**Table of Poisson's ratio, transverse speed of sound and bulk modulus for crystals that contain potassium**

None of the values in this table are measured. The Poisson's ratio, transverse speed of sound and bulk modulus of these 10 crystals that contain potassium come from PBE calculations carried out in GPAW.

```
crystal          structure  Poisson's ratio  transverse speed of sound (km/s)  bulk modulus (GPa)
KCdCl3    cubic perovskite           0.3217                               2.1                31.2
KNaGeF6              F-43m           0.2817                               2.4                32.7
KNa              CsCl type           0.3206                               1.5                 5.0
K2SnF6               P-3m1           0.3424                               1.6                24.9
CsK3Cl4              Pm-3m           0.2781                               1.9                15.4
RbKTe         half-Heusler           0.2936                               1.4                12.2
K3As              P6_3/mmc           0.2979                               1.7                13.3
KCl              rock salt           0.2643                               2.2                16.7
KMnF3     cubic perovskite           0.3170                               2.8                63.1
RbKSn2O3              R-3m           0.2201                               2.1                26.6
```

You will see that transverse speed of sound and bulk modulus tend to rise together: where the transverse speed of sound is higher, the bulk modulus is mostly higher as well. The tendency does not hold everywhere. Take CsK3Cl4 and K2SnF6: CsK3Cl4 has the higher transverse speed of sound, 1.9 km/s against 1.6 km/s, but its bulk modulus of 15.4 GPa is lower than the 24.9 GPa of K2SnF6. Averaged over the 3 crystals that contain fluorine, the transverse speed of sound is 2.3 km/s, compared with 1.8 km/s for the remaining ones. The transverse speed of sound runs from 1.4 km/s for RbKTe up to 2.8 km/s for KMnF3.